Calculated net spin moment per atom, degree of spin polarisation near the Fermi level and density of states near the Fermi level of crystals of space group P-6m2

Below are the net spin moment per atom, degree of spin polarisation near the Fermi level and density of states near the Fermi level of 12 crystals of space group P-6m2. The values are results of PBE calculations carried out with FLEUR. The crystal structures had been relaxed with PBEsol before these calculations. The mean atomic mass depends only on the formula and is therefore not a calculated result.

| crystal | net moment per atom (μB) | degree of spin polarisation (%) | DOS within 0.2 eV of the Fermi level (states/eV per atom) | mean atomic mass (u) |
|---|---|---|---|---|
| HgOs4Pb | 0.268 | 1.44 | 1.17 | 194.78 |
| DyFePt4 | 1.258 | 76.88 | 3.17 | 166.44 |
| In3Ni4Au | 0.222 | 53.52 | 1.00 | 97.03 |
| Co3Ir | 1.262 | 4.40 | 1.21 | 92.25 |
| Fe2CoPt | 1.781 | 63.67 | 1.14 | 91.43 |
| Co3Rh | 1.389 | 30.38 | 1.04 | 69.93 |
| Fe2AsBr | 0.917 | 50.03 | 0.89 | 66.63 |
| TaCrN2 | 0.193 | 65.19 | 0.60 | 65.24 |
| MnMo3P4 | 0.075 | 4.35 | 0.49 | 58.34 |
| Sc2V | 0.251 | 45.09 | 1.06 | 46.95 |
| NbCrN2 | 0.145 | 40.94 | 0.64 | 43.23 |
| Al3Co | 0.094 | 12.18 | 0.59 | 34.97 |

The highest density of states near the Fermi level in the table is that of DyFePt4, 3.17 states/eV per atom, and the lowest is that of MnMo3P4, 0.49 states/eV per atom. There is a tendency for the density of states near the Fermi level to be higher in crystals whose net spin moment per atom is larger. The trend is broken by Fe2CoPt and DyFePt4. With 1.781 μB, Fe2CoPt has a larger net spin moment per atom than DyFePt4 with 1.258 μB, but the density of states near the Fermi level of Fe2CoPt (1.14 states/eV per atom) is lower than that of DyFePt4 (3.17 states/eV per atom).